**Worked example: density, formation energy and volume per atom for crystals of space group P6_3/mmc**

Below are 13 crystals of space group P6_3/mmc. Their density, formation energy and volume per atom were computed at the PET-OMat-S level with UPET.

| crystal | density (g/cm³) | formation energy (eV/atom) | volume per atom (Å³) |
|---|---|---|---|
| Cu3Sn | 8.9 | -0.005 | 14.5 |
| MgZn2 | 5.1 | -0.139 | 16.7 |
| TiP | 4.2 | -1.204 | 15.5 |
| V3Sn | 7.2 | -0.038 | 15.7 |
| InN | 7.9 | 0.487 | 13.5 |
| NiAs | 6.5 | -0.038 | 17.2 |
| VMoN2 | 7.7 | -0.864 | 9.4 |
| Zr2WC | 9.5 | -0.175 | 16.5 |
| Zr2GaFe3 | 7.8 | -0.378 | 14.9 |
| K3Sb | 2.2 | -0.410 | 44.2 |
| GaRu3 | 11.0 | 0.089 | 14.0 |
| InCu3 | 8.9 | 0.002 | 14.2 |
| MgTi2 | 3.6 | 0.246 | 18.5 |

Next we compare the density with the volume per atom. Crystals with a higher density mostly have a smaller volume per atom. An exception to the trend: Zr2WC has a higher density than VMoN2 (9.5 g/cm³ against 7.7 g/cm³), but a larger volume per atom (16.5 Å³ against 9.4 Å³). Compare Zr2WC with VMoN2. The atoms of Zr2WC take up more room, yet Zr2WC is the denser crystal. Its mean atomic mass is 94.57 u, while that of VMoN2 is 43.73 u. Since density is mass over volume per atom, the heavier atoms explain the result.